Using UPET with PET-OMAD-S, we obtained the formation energy, density and lattice parameter a of 19 crystals with the rock-salt structure, listed below. Unlike the other columns, the mean atomic mass follows from the composition.

| crystal | formation energy (eV/atom) | mean atomic mass (u) | density (g/cm³) | a (Å) |
|---|---|---|---|---|
| ZnSe | −0.42 | 72.18 | 6.547 | 5.27 |
| LuS | −1.79 | 103.52 | 9.162 | 5.31 |
| BAs | 0.79 | 42.87 | 5.957 | 4.57 |
| NbP | −0.68 | 61.94 | 6.459 | 5.03 |
| BeTe | 0.08 | 68.31 | 6.090 | 5.30 |
| ScP | −1.55 | 37.97 | 3.493 | 5.25 |
| RbH | −0.18 | 43.24 | 2.750 | 5.93 |
| TaC | −0.69 | 96.48 | 14.642 | 4.44 |
| PdSi | −0.17 | 67.25 | 7.238 | 4.98 |
| KCl | −1.99 | 37.27 | 2.036 | 6.24 |
| TiSb | −0.35 | 84.81 | 6.710 | 5.52 |
| SbTe | −0.01 | 124.68 | 6.878 | 6.22 |
| MgS | −1.50 | 28.18 | 2.697 | 5.18 |
| AsTe | 0.05 | 101.26 | 6.741 | 5.84 |
| YBi | −0.97 | 148.94 | 8.159 | 6.24 |
| YP | −1.69 | 59.94 | 4.527 | 5.60 |
| AlSb | 0.03 | 74.37 | 5.363 | 5.69 |
| InP | −0.02 | 72.90 | 5.944 | 5.46 |
| GaSi | 0.24 | 48.90 | 4.706 | 5.17 |

In this set, the density spans 2.036 g/cm³ (KCl) to 14.642 g/cm³ (TaC). Crystals with a higher mean atomic mass tend to have a higher density as well. For AlSb and NbP the pattern is reversed: AlSb leads in mean atomic mass (74.37 u against 61.94 u), yet its density is lower (5.363 g/cm³ against 6.459 g/cm³). What makes AlSb less dense than NbP, even with heavier atoms, is the volume per atom, 23.0 Å³ compared with 15.9 Å³.